Here we have 20 point defects in crystals that contain oxygen, and for each of them the defect formation energy and maximum shift of a host atom as calculated with r2SCAN+D3(BJ)-ATM. The calculations were run in the unnamed plane-wave code.

```
crystal    crystal structure                                               defect  defect formation energy (eV)  max. shift of a host atom (Å)
Mg5Zn2O7                C2/m  O vacancy (next to 3 Mg and 3 Zn), cell of 55 atoms                         5.801                           0.40
CdO                 P4_2/mnm                          O vacancy, cell of 31 atoms                         2.673                           0.25
ScAl3O6                   R3    Sc-on-Al antisite (site 1 of 3), cell of 40 atoms                        -0.462                           0.15
Zn2CdO3               P6_3mc           Zn vacancy (site 1 of 2), cell of 47 atoms                         5.992                           0.18
GaCuO2                  R-3m                         Cu vacancy, cell of 27 atoms                         1.251                           0.07
GeO2                  P3_221                         Ge vacancy, cell of 26 atoms                         6.798                           0.25
MgVO2                   C2/m                          V vacancy, cell of 31 atoms                         0.532                           0.12
BaTiO3                  P4mm            O vacancy (1-fold site), cell of 39 atoms                         5.879                           0.26
AgCNO                   Cmcm                    Ag interstitial, cell of 33 atoms                         2.071                           1.58
Na6S5O                  P31m            S vacancy (site 2 of 3), cell of 35 atoms                         0.514                           1.18
Ba2TiSnO6              Fm-3m                  Sn-on-Ti antisite, cell of 40 atoms                         4.822                           0.05
GeSn3O8                 C2/m            O vacancy (site 1 of 3), cell of 35 atoms                         4.679                           0.40
ZrHf2TiO8              P-42m                         Hf vacancy, cell of 47 atoms                        17.820                           0.35
Ca2VO3                  C2/m   O vacancy (next to 3 Ca and 3 V), cell of 47 atoms                         6.465                           0.06
ZrO2                  P2_1/c            O vacancy (3-fold site), cell of 23 atoms                         6.639                           0.09
Al2O3                   C2/m           Al vacancy (6-fold site), cell of 29 atoms                        13.488                           0.37
Sc2AlInO6                 R3                         Al vacancy, cell of 39 atoms                        13.345                           0.35
ThSO                  P4/nmm                    Cu interstitial, cell of 25 atoms                         2.226                           0.06
ZnSn3O4                  P-1           Sn vacancy (site 3 of 3), cell of 31 atoms                         2.394                           0.68
GeSnO4                  Cmmm                         Sn vacancy, cell of 23 atoms                        12.070                           0.14
```

Knowing the defect formation energy of a crystal in this table tells us little about its maximum shift of a host atom. If we separate out the 3 crystals that contain titanium, their mean defect formation energy is 9.507 eV, against 5.087 eV for the rest.

We treat the defects as neutral, with energies for atoms exchanged with the pure elements.